Table of formation energy, mean nearest-neighbour distance and density, crystals that contain nickel

Calculated formation energy, mean nearest-neighbour distance and density for 12 crystals that contain nickel follow. Method: SevenNet-l3i5, program: SevenNet. Mean atomic mass is not a calculated result. It follows from the formula.

```
crystal      structure  mean atomic mass (u)  formation energy (eV/atom)  mean nearest-neighbour distance (Å)  density (g/cm³)
LuNi2B2C        I4/mmm                  54.3                     -0.5509                                 1.85              8.5
NiAgAuPd            Cm                 117.5                      0.0446                                 2.68             12.5
CoNiPt2Si4          Pm                  77.5                     -0.6191                                 2.33              9.5
FeNi           WC type                  57.3                     -0.0358                                 2.51              8.5
NiCu         NiAs type                  61.1                      0.0218                                 2.50              9.0
Hf2NiPtSi4          Pm                  90.4                     -0.5601                                 2.46              9.2
Ni3Pt2MoSi6       P4mm                  69.2                     -0.4439                                 2.40              8.7
CoNi2Pt           P2/m                  92.8                     -0.0023                                 2.55             12.6
NiMo6Te8           R-3                 110.3                     -0.1390                                 2.69              7.9
Ni3PdPt2Si6       P4mm                  70.1                     -0.5021                                 2.38              8.9
Ni4SiGe          P-6m2                  55.9                     -0.4123                                 2.35              8.1
MnFe2Ni7Pd2       Pmm2                  65.9                     -0.0595                                 2.51              9.1
```

Mean nearest-neighbour distance and formation energy tend to rise together: where mean nearest-neighbour distance is larger, formation energy is usually higher. NiMo6Te8 and NiCu break the pattern. Mean nearest-neighbour distance: 2.69 Å for NiMo6Te8, 2.50 Å for NiCu. Formation energy: -0.1390 eV/atom for NiMo6Te8, 0.0218 eV/atom for NiCu, so the formation energy of NiMo6Te8 is lower. Comparing Hf2NiPtSi4 with Ni4SiGe gives a further exception. With 2.46 Å, the mean nearest-neighbour distance of Hf2NiPtSi4 is larger than the 2.35 Å of Ni4SiGe, but the formation energy of Hf2NiPtSi4 is lower: -0.5601 eV/atom versus -0.4123 eV/atom.